Using LDA as implemented in SIESTA, the work function and density of states near the Fermi level were calculated for 10 films with (110) faces. The results are shown below. The structures were not relaxed with the same method: that step was done earlier with PBE.

| crystal | crystal structure | film | work function (eV) | DOS within 0.2 eV of the Fermi level (states/eV per atom) |
|---|---|---|---|---|
| MnZn2Cu(110) | P4/mmm | 7.7 Å | 4.06 | 0.645 |
| NbN(110) | zinc blende | 11.8 Å | 4.48 | 0.546 |
| AlRh(110) | CsCl type | 10.6 Å | 4.91 | 0.375 |
| HfTiCN(110) | P4/mmm | 9.0 Å | 3.45 | 0.255 |
| AlCu3(110) | Fm-3m | 6.2 Å | 4.76 | 0.329 |
| AlNi(110) | CsCl type | 12.3 Å | 4.84 | 0.488 |
| NaYInAg(110) | P4mm | 7.7 Å | 3.14 | 0.757 |
| InSn(110) | P4/mmm | 7.0 Å | 4.11 | 0.457 |
| Zr2HfN3(110) | I4/mmm | 6.9 Å | 2.46 | 0.317 |
| TiTaRu2(110) | P4/mmm | 4.4 Å | 4.30 | 0.762 |

Knowing the work function of a crystal here tells us little about its density of states near the Fermi level. In this set, no crystal has a density of states near the Fermi level above that of TiTaRu2(110) (0.762 states/eV per atom), and none has one below that of HfTiCN(110) (0.255 states/eV per atom). A mean density of states near the Fermi level of 0.373 states/eV per atom is found for the 3 crystals that contain nitrogen, and one of 0.545 states/eV per atom for the rest.